# Calculated density and mean nearest-neighbour distance of crystals that contain germanium

This section treats 7 crystals that contain germanium. The table gives their density and mean nearest-neighbour distance, each computed with PBEsol in the unnamed code.

| crystal | structure | density (g/cm³) | mean nearest-neighbour distance (Å) |
|---|---|---|---|
| GeSnO4 | I4_1md | 6.5 | 1.91 |
| Si3Ge3Sn2C2 | R3m | 4.9 | 2.20 |
| Th2SiGeTe2 | P4/mmm | 8.7 | 3.05 |
| AuGe4 | Ccce | 8.7 | 2.62 |
| Ni3PtGe4 | Pm | 9.9 | 2.36 |
| Ge2SeS | R-3m | 5.3 | 2.72 |
| ScGe2Sb3Te4Se4 | Cm | 5.9 | 2.73 |

Among these crystals, Th2SiGeTe2 has the largest mean nearest-neighbour distance, 3.05 Å, and GeSnO4 the smallest, 1.91 Å. The density does not follow the mean nearest-neighbour distance in any evident way here.